Density of states near the Fermi level and mean nearest-neighbour distance for a set of crystals of space group P4/mmm

We used VASP 6.6.1 with r2SCAN+rVV10 to calculate the density of states near the Fermi level and mean nearest-neighbour distance of 10 crystals of space group P4/mmm. The table shows the values.

\begin{tabular}{lrr}
\hline
crystal & DOS within 0.2 eV of the Fermi level (states/eV per atom) & mean nearest-neighbour distance (Å) \\
\hline
Cd2TeSe & 0.21 & 2.934 \\
Sr2HfNbO6 & 0.28 & 2.205 \\
ZrHfN2 & 0.29 & 2.270 \\
NbCo2Ni & 0.33 & 2.550 \\
HfTaSi2 & 0.47 & 2.604 \\
ZrTaSi2 & 0.48 & 2.613 \\
TiTaSi2 & 0.54 & 2.547 \\
SnPb & 0.56 & 3.088 \\
LaPbBi2 & 0.60 & 3.461 \\
BaPbBi2 & 0.61 & 3.591 \\
\hline
\end{tabular}

The density of states near the Fermi level ranges from 0.21 states/eV per atom for Cd2TeSe to 0.61 states/eV per atom for BaPbBi2. Where the density of states near the Fermi level is higher, the mean nearest-neighbour distance is usually larger too. The tendency does not hold for TiTaSi2 and Cd2TeSe. Although the density of states near the Fermi level of TiTaSi2 is higher (0.54 states/eV per atom against 0.21 states/eV per atom), its mean nearest-neighbour distance is smaller (2.547 Å against 2.934 Å). Crystals that contain lead (3 of them) have a mean density of states near the Fermi level of 0.59 states/eV per atom, compared with 0.37 states/eV per atom for the others.